**Calculated mean nearest-neighbour distance and surface energy for films with (100) faces**

The following table gives calculated values of mean nearest-neighbour distance and surface energy for 15 films with (100) faces. All calculations used MACE-MPA-0 and were run in MACE.

| crystal | crystal structure | film | mean nearest-neighbour distance (Å) | surface energy (J/m²) |
|---|---|---|---|---|
| GaAlN2(100) | Pca2_1 | 5.4 Å | 1.83 | 1.64 |
| ZrTiO4(100) | Pmn2_1 | 7.8 Å | 1.87 | 0.49 |
| PtIrO4(100) | Cmmm | 6.4 Å | 1.99 | 0.91 |
| SrCaTi2O6(100) | I-42m | 8.1 Å | 2.01 | 0.93 |
| Sc2O3(100) | C2/m | 11.3 Å | 2.05 | 1.00 |
| Li2MgZrO4(100) | I-4m2 | 6.3 Å | 2.06 | 0.81 |
| Na3BiO4(100) | I-42m | 13.1 Å | 2.13 | 0.64 |
| Hf6CN5(100) | C2/m | 20.3 Å | 2.23 | 1.27 |
| Ag3PSe4(100) | Pmn2_1 | 7.8 Å | 2.38 | 0.21 |
| NiRuGe2(100) | P2_1 | 14.3 Å | 2.44 | 1.18 |
| In2CuAgTe2Se2(100) | C2 | 15.2 Å | 2.57 | 0.48 |
| Pd3Pt2(100) | C2/m | 4.0 Å | 2.69 | 1.56 |
| NaAlSi(100) | P4/nmm | 10.2 Å | 2.71 | 0.68 |
| SrZrGa2Ag2(100) | Imm2 | 4.3 Å | 2.80 | 0.77 |
| LaScSb(100) | I4/mmm | 6.7 Å | 3.12 | 0.84 |

Plotting the surface energy against the mean nearest-neighbour distance for these entries gives no recognizable trend. The mean nearest-neighbour distance ranges from 1.83 Å for GaAlN2(100) to 3.12 Å for LaScSb(100).